The table below lists the outward shift of the neighbours and maximum shift of a host atom of 12 point defects in crystals that contain carbon, calculated with PET-OMat-S in UPET.

| crystal | crystal structure | defect | mean outward shift of neighbours (Å) | max. shift of a host atom (Å) |
|---|---|---|---|---|
| Si3Ge2C | P3m1 | C vacancy (4-fold site), cell of 35 atoms | -0.22 | 1.700 |
| LaLuCO | R3m | Lu vacancy, cell of 27 atoms | 0.40 | 0.496 |
| SiC | Imm2 | Si-on-C antisite (site 3 of 3), cell of 30 atoms | 0.30 | 0.403 |
| Si4GeC3 | P-43m | C-on-Ge antisite, cell of 32 atoms | -0.28 | 0.281 |
| Al3InC3 | P-6m2 | C vacancy (4-fold site), cell of 27 atoms | 0.13 | 0.257 |
| ScInCS | P3m1 | C vacancy, cell of 35 atoms | 0.03 | 0.227 |
| YNbC2 | R-3m | C vacancy, cell of 27 atoms | 0.12 | 0.196 |
| SiGe3C4 | Cm | C vacancy (site 4 of 4), cell of 31 atoms | 0.02 | 0.165 |
| YNi2B2C | I4/mmm | B-on-Ni antisite, cell of 30 atoms | -0.14 | 0.155 |
| Ga2CO | P3m1 | Ga vacancy (next to 3 C and 1 O), cell of 35 atoms | 0.12 | 0.136 |
| Hf3CN2 | P-3m1 | Hf vacancy (next to 3 C and 3 N), cell of 23 atoms | 0.09 | 0.110 |
| Si5Ge4Sn3C4 | P3m1 | C vacancy (site 1 of 4), cell of 47 atoms | -0.09 | 0.095 |

Of all entries, the C vacancy in Si3Ge2C has the largest maximum shift of a host atom (1.700 Å), while the C vacancy in Si5Ge4Sn3C4 has the smallest (0.095 Å). We see no clear connection between the outward shift of the neighbours and the maximum shift of a host atom among these crystals.